Crystals that contain oxygen: band gap and net spin moment per atom

For 15 crystals that contain oxygen, the band gap and net spin moment per atom were calculated with HSE03 in VASP, and the results are collected in the table. All structures used here had previously been relaxed with PBEsol. The mean atomic mass in the table is not a result of the calculations but follows directly from the chemical formula.

```
crystal            band gap (eV)  net moment per atom (μB)  mean atomic mass (u)
TaRuPb2O6 (Pmm2)           0.000                      0.10                  79.2
DyNbO4 (P2/c)              4.662                      0.83                  53.2
VW2MoO10 (Cm)              0.000                      0.16                  48.2
GaCuSn2O6 (Pmm2)           0.000                      0.01                  46.7
VWO5 (Amm2)                0.000                      0.13                  45.0
NiSb2O6 (P-31m)            2.848                      0.22                  44.2
AlCuSn2O6 (Pmm2)           0.000                      0.01                  42.4
TaNbCr2O8 (Imm2)           3.024                      0.50                  42.2
Ti2TaNbO8 (C2/m)           0.000                      0.17                  41.5
V3WO8 (P2/m)               0.000                      0.33                  38.7
NbCrO4 (I4_1md)            2.979                      0.50                  34.8
TiNi4GeO8 (F-43m)          3.457                      0.57                  34.5
NiAs2O6 (P-31m)            3.750                      0.22                  33.8
NiP2O6 (P-31m)             5.190                      0.22                  24.1
Li2MnO2 (P-3m1)            3.637                      1.00                  20.2
```

The net spin moment per atom generally follows the band gap. A larger band gap usually comes with a larger net spin moment per atom, though not in every case. One counterexample is NiP2O6, whose band gap of 5.190 eV is larger than that of TiNi4GeO8 (3.457 eV), although its net spin moment per atom, 0.22 μB, is smaller than the 0.57 μB of TiNi4GeO8.